Below are 8 crystals that contain lead. Their mean nearest-neighbour distance and band gap come from optB88-vdW calculations carried out in CP2K.

```
crystal   structure  mean nearest-neighbour distance (Å)  band gap (eV)
SnPbCl4      Pmn2_1                               2.8373            3.3
MoPb2O5        C2/m                               2.0028            2.7
CaPbTe2      P4/mmm                               3.2518            1.2
PbBi2Te4       R-3m                               3.2046            0.5
Hf2PbC     P6_3/mmc                               2.5010            0.0
ZnPbO3          R-3                               2.0884            0.0
Si6SnPb         R3m                               2.4678            0.0
Sn4PbS5      I4/mmm                               2.9277            0.0
```

No clear link between mean nearest-neighbour distance and band gap can be seen in these values. The mean nearest-neighbour distance ranges from 2.0028 Å for MoPb2O5 to 3.2518 Å for CaPbTe2.